**Crystals of space group I222 and their calculated lattice parameter a, lattice parameter b and density**

The lattice parameter a, lattice parameter b and density of the 7 crystals of space group I222 in the following table are calculated values, obtained with PBE as implemented in Quantum ESPRESSO.

```
crystal	a (Å)	b (Å)	density (g/cm³)
Cs4VInP4	6.311	7.9595	3.794
CaAlGaTe4	6.712	8.1462	4.802
AlGaPbTe4	6.730	8.2539	5.879
SrAlGaTe4	6.736	8.3724	4.858
BaAlGaTe4	6.760	8.6428	4.864
BaAg2SnS4	6.864	7.3364	4.777
GaInTe2	7.010	8.3961	5.844
```

There is a general tendency for the lattice parameter b to be larger in crystals whose density is higher. This is not without exceptions. AlGaPbTe4, whose density of 5.879 g/cm³ is higher than that of BaAlGaTe4 (4.864 g/cm³), has a lattice parameter b of 8.2539 Å, which is smaller than the 8.6428 Å of BaAlGaTe4.